**The minimum optical phonon frequency and mean nearest-neighbour distance of crystals of space group Immm**

We calculated the minimum optical phonon frequency and mean nearest-neighbour distance of 10 crystals of space group Immm. The method was SevenNet-0, and the program was SevenNet 0.13.0. The results fill the table below. The mean atomic mass is bookkeeping. It follows from the formula of each crystal.

```
crystal     min. optical phonon at Γ (cm⁻¹)  mean atomic mass (u)  mean nearest-neighbour distance (Å)
Ta2NbC3                                64.7                 81.81                                 2.23
HfNb2N3                              −123.3                 67.72                                 2.19
Hf2Nb2SiN5                           −372.9                 64.09                                 2.12
YSc2In2N5                              95.7                 47.85                                 2.30
Sc3In2N5                              110.8                 43.45                                 2.28
YSc2Ga2N5                            −201.3                 38.83                                 2.19
YSc2Al2N5                            −231.3                 30.28                                 2.13
YSc2B2N5                             −535.3                 27.05                                 1.88
Ca2MgF6                               −75.7                 24.27                                 2.24
Ca2BeF6                              −254.4                 22.57                                 1.93
```

- In most cases, the crystal with the larger mean nearest-neighbour distance also has the higher minimum optical phonon frequency.
- The tendency does not hold for Hf2Nb2SiN5 and Ca2BeF6. With 2.12 Å against 1.93 Å, Hf2Nb2SiN5 has the larger mean nearest-neighbour distance, but with −372.9 cm⁻¹ against −254.4 cm⁻¹, its minimum optical phonon frequency is lower.
- The series YSc2B2N5 −535.3 cm⁻¹, YSc2Al2N5 −231.3 cm⁻¹, YSc2Ga2N5 −201.3 cm⁻¹, YSc2In2N5 95.7 cm⁻¹ swaps one element for the next one down its group. The minimum optical phonon frequency increases at each step.

Not every frequency in the table is a real one. The negative entries are imaginary frequencies. They signal that the structure is not stable in this arrangement. Calculations like these cannot tell whether every one of these crystals can actually be made. Some exist only on paper.